## Calculated densities of states near the Fermi level across crystals that contain tantalum

Calculations with LDA in VASP supply the densities of states near the Fermi level of the 7 crystals that contain tantalum gathered in the following table. Before these calculations, the structures were relaxed with another method, PBEsol. Mean atomic masses are taken from the formula rather than from the calculations.

```
crystal     structure  DOS within 0.2 eV of the Fermi level (states/eV per atom)  mean atomic mass (u)
TaNb3N4          Imm2                                                        0.1                  64.5
TaNbGa6          C2/m                                                        0.2                  86.5
Ta2NbC3          Immm                                                        0.3                  81.8
Ta2NbSi6         C222                                                        0.3                  69.3
ZrTa2NbN4        P2/m                                                        0.4                  75.3
TaVSe5           I4mm                                                        0.7                  89.5
Ti3Ta2WSi2         Pm                                                        1.2                  93.2
```

In general, a higher density of states near the Fermi level goes together with a higher mean atomic mass, though not in every case. Against this tendency, ZrTa2NbN4 has a higher density of states near the Fermi level than TaNbGa6 (0.4 states/eV per atom against 0.2 states/eV per atom) but a lower mean atomic mass (75.3 u against 86.5 u). With 1.2 states/eV per atom, Ti3Ta2WSi2 has the highest density of states near the Fermi level in the table, and TaNb3N4 has the lowest, at 0.1 states/eV per atom.